Results for crystals of three elements: volume per atom and density

This table holds calculated volume per atom and density for 11 crystals of three elements. The calculations used PET-OMat-S and were run in UPET 0.3.1. The mean atomic mass column is derived from the formulas, not from the calculations.

\begin{tabular}{lrrrr}
\hline
crystal & structure & volume per atom (Å³) & mean atomic mass (u) & density (g/cm³) \\
\hline
Na2MnF6 & Fm-3m & 13.24 & 23.9 & 2.99 \\
Si2GeO6 & C222 & 14.89 & 25.0 & 2.79 \\
KCoO2 & I-42d & 15.64 & 32.5 & 3.45 \\
Ni3RuSi8 & Cmmm & 13.80 & 41.8 & 5.03 \\
Si3Ge4C & R3m & 19.32 & 48.3 & 4.16 \\
Al4Ni3Ag & Cmmm & 13.06 & 49.0 & 6.23 \\
Ta2VC3 & P-3m1 & 10.53 & 74.8 & 11.80 \\
ZrTa2C3 & Cmcm & 11.74 & 81.5 & 11.53 \\
Ta2VC2 & R-3m & 12.03 & 87.4 & 12.06 \\
Cd2SbCl & P3m1 & 34.93 & 95.5 & 4.54 \\
NbRu6Mo & P4/mmm & 14.56 & 99.4 & 11.34 \\
\hline
\end{tabular}

Of the crystals in the table, Cd2SbCl has the largest volume per atom, at 34.93 Å³, and Ta2VC3 has the smallest volume per atom, at 10.53 Å³. The density and the volume per atom tend to move in opposite directions in this set.

Cd2SbCl does not follow this: its density is higher than that of Na2MnF6 (4.54 g/cm³ against 2.99 g/cm³), yet its volume per atom is larger (34.93 Å³ against 13.24 Å³). Density is mean atomic mass over volume per atom, so Cd2SbCl can be denser than Na2MnF6 while taking more room per atom. Its atoms are heavier on average, 95.5 u against 23.9 u. The 3 crystals that contain tantalum have a mean volume per atom of 11.43 Å³, the others a mean of 17.43 Å³.